Volume per atom and density of crystals that contain mercury

Below are volume per atom and density of 16 crystals that contain mercury. None of the values is measured. They were computed in UPET 0.3.1 with PET-MAD-S 1.6. The mean atomic mass column needs no calculation. The formula alone fixes it.

| crystal | structure | volume per atom (Å³) | mean atomic mass (u) | density (g/cm³) |
|---|---|---|---|---|
| Cs2HgTe2 | Pbam | 49.1 | 144 | 4.878 |
| CdHg3Te3Se | R3m | 33.9 | 147 | 7.192 |
| ZnCd3HgTe5 | R3m | 33.9 | 124 | 6.082 |
| ZnHg3Te4 | Amm2 | 33.7 | 147 | 7.263 |
| HgTe | P3_121 | 33.3 | 164 | 8.185 |
| Sc2Hg3Sb4 | P-43m | 32.4 | 131 | 6.721 |
| Cd5HgTeSe5 | Cm | 30.0 | 107 | 5.923 |
| TlHgCl3 | cubic perovskite | 29.0 | 102 | 5.863 |
| ZnHg3Se4 | Amm2 | 27.9 | 123 | 7.325 |
| Li2HgSiTeSe3 | Cm | 25.6 | 76 | 4.926 |
| MgZn3Hg2Se6 | Cm | 25.4 | 91 | 5.958 |
| ZnHgSeS | P3m1 | 24.3 | 94 | 6.439 |
| AuHg2Bi | F-43m | 24.0 | 202 | 13.985 |
| Cu6Hg3As4S12 | R3 | 20.5 | 67 | 5.405 |
| Hg2NF | R3m | 19.3 | 109 | 9.335 |
| CaHgF4 | Cmmm | 16.3 | 53 | 5.376 |

For density, AuHg2Bi leads with 13.985 g/cm³. Cs2HgTe2 comes last with 4.878 g/cm³. The trend is positive. A higher density usually comes with a higher mean atomic mass. Not every pair fits. For ZnHgSeS, the density is 6.439 g/cm³, higher than the 4.878 g/cm³ of Cs2HgTe2. Its mean atomic mass of 94 u is lower than the 144 u of Cs2HgTe2. Cs2HgTe2 falls below ZnHgSeS in density. It does so with the heavier atoms. The explanation is volume per atom: 49.1 Å³ for Cs2HgTe2, 24.3 Å³ for ZnHgSeS. Density is mean atomic mass divided by that volume. Cs2HgTe2 and Li2HgSiTeSe3 have nearly the same density: 4.878 g/cm³ and 4.926 g/cm³. Their mean atomic masses differ clearly: 144 u and 76 u.